### Refractive index, minimum direct gap, effective hole mass and mean nearest-neighbour distance for a set of crystals with the zinc-blende structure

Listed here are the refractive index, minimum direct gap, effective hole mass and mean nearest-neighbour distance of 9 crystals with the zinc-blende structure. All values were obtained from PBEsol calculations run in the unnamed plane-wave code.

```
crystal,long-wavelength refractive index,minimum direct gap (eV),hole mass (mₑ),mean nearest-neighbour distance (Å)
BN,2.15,8.807,0.52,1.56
SiC,2.66,4.454,0.49,1.89
BP,3.05,3.380,0.28,1.96
AlP,2.88,3.149,0.34,2.37
BSb,3.37,2.691,0.21,2.26
MgSe,2.18,2.519,0.49,2.57
AlAs,3.09,1.905,0.23,2.46
GaN,2.45,1.702,0.35,1.95
AlSb,3.44,1.471,0.18,2.67
```

A larger minimum direct gap mostly goes together with a smaller mean nearest-neighbour distance in this table. Exceptions exist, such as AlP compared with GaN. The minimum direct gap of AlP (3.149 eV) is larger than that of GaN (1.702 eV), but its mean nearest-neighbour distance (2.37 Å) is larger than 1.95 Å.